**Films with (010) faces that contain nitrogen: ionisation energy and band gap**

Here, 9 films with (010) faces that contain nitrogen are listed with their ionisation energy and band gap. Each value was computed with PBE in GPAW 26.7.0. These calculations start from structures that had already been relaxed with PBEsol.

\begin{tabular}{lrrrr}
\hline
crystal & crystal structure & film & ionisation energy (eV) & band gap (eV) \\
\hline
Al2GaInN4(010) & – & 12 Å, Ga at the surface & 5.50 & 1.36 \\
Si2N2O(010) & Cmc2\_1 & 11.0 Å & 6.35 & 3.26 \\
Sc2GaN3(010) & Immm & 4.5 Å & 3.92 & 1.36 \\
Y2Al4Ga3N9(010) & – & 14 Å, Y at the surface & 2.88 & 1.09 \\
GaAlN2(010) & Cm & 7.9 Å & 5.75 & 2.26 \\
MgSiN2(010) & Pna2\_1 & 16.2 Å & 5.54 & 3.09 \\
SiGeN2O(010) & Cc & 5.6 Å & 6.35 & 2.10 \\
ScGaN2(010) & Pmc2\_1 & 11.8 Å & 3.80 & 1.64 \\
ScInN2(010) & – & 9 Å, Sc at the surface & 4.10 & 1.43 \\
\hline
\end{tabular}

In ionisation energy, Al2GaInN4(010) and MgSiN2(010) are very close, at 5.50 eV and 5.54 eV. In band gap, they are far apart, at 1.36 eV and 3.09 eV. The columns for ionisation energy and band gap show a trend. The band gap mostly increases as the ionisation energy increases. Comparing Al2GaInN4(010) and ScGaN2(010) shows an exception. The ionisation energy is higher for Al2GaInN4(010) (5.50 eV) than for ScGaN2(010) (3.80 eV). The band gap, however, is smaller for Al2GaInN4(010) (1.36 eV) than for ScGaN2(010) (1.64 eV). The 3 crystals that contain silicon have a mean ionisation energy of 6.08 eV. The other crystals have a mean ionisation energy of 4.33 eV.